## Formation energy, density and mean nearest-neighbour distance, calculated for crystals of space group Pmn2_1

Below are 12 crystals of space group Pmn2_1 with their formation energy, density and mean nearest-neighbour distance. All values were calculated with r2SCAN using VASP.

```
crystal     formation energy (eV/atom)  density (g/cm³)  mean nearest-neighbour distance (Å)
TiNiSiGe                       -0.3921             6.32                                2.415
Zn2TeSe                        -0.6783             5.48                                2.502
NiPdSi2                        -0.4434             6.84                                2.339
TiPtSiGe                       -0.4706             8.96                                2.554
InCuAg2                         0.0132             9.67                                2.823
ZnCu2PbS4                      -0.4744             5.31                                2.335
TiNbSe4                        -0.9881             5.68                                2.531
Cu2HgSiTe4                     -0.1485             6.42                                2.586
TiPdSiGe                       -0.4091             6.99                                2.545
TiWO4                          -2.6568             7.54                                1.943
Al2SbAs                        -0.4172             4.00                                2.510
TiSiO4                         -3.0829             4.25                                1.822
```

The formation energy and the mean nearest-neighbour distance broadly move together: crystals with a higher formation energy generally have a larger mean nearest-neighbour distance. For TiNiSiGe and TiPtSiGe the order is different: TiNiSiGe has the higher formation energy (-0.3921 eV/atom versus -0.4706 eV/atom), while its mean nearest-neighbour distance (2.415 Å) is smaller than that of TiPtSiGe (2.554 Å). Some of these crystals exist only on paper, and calculations like these do not show which of them can be made.